Calculations with MACE-MPA-0, run in MACE 0.3.16, supplied the volumes per atom of the 10 crystals of space group Imma collected in the table below. Unlike the other columns, the mean atomic mass needs no calculation of this kind, since it comes straight from the formula.

| crystal | volume per atom (Å³) | mean atomic mass (u) |
|---|---|---|
| TaW | 17.030 | 182.4 |
| YFeCu | 16.630 | 69.4 |
| WMoO6 | 14.565 | 47.0 |
| SrZrO3 | 14.420 | 45.4 |
| CaMnSnO4 | 14.325 | 39.7 |
| SrHfO3 | 13.941 | 62.8 |
| SrNbO3 | 13.438 | 45.7 |
| MgZrO3 | 12.295 | 32.7 |
| SrTiO3 | 12.248 | 36.7 |
| ScGaN2 | 10.701 | 35.7 |

At one end of the range stands TaW, whose volume per atom of 17.030 Å³ is the largest here. At the other end is ScGaN2, with 10.701 Å³. Broadly speaking, a larger volume per atom goes hand in hand with a higher mean atomic mass in this table.

The comparison between SrZrO3 and SrHfO3 breaks the pattern. The volume per atom is 14.420 Å³ for SrZrO3 and 13.941 Å³ for SrHfO3, but the mean atomic mass of SrZrO3, 45.4 u, is lower than the 62.8 u found for SrHfO3. Another counterexample comes from CaMnSnO4 and SrNbO3. Although CaMnSnO4 has a larger volume per atom (14.325 Å³ versus 13.438 Å³), its mean atomic mass is lower than that of SrNbO3, at 39.7 u against 45.7 u.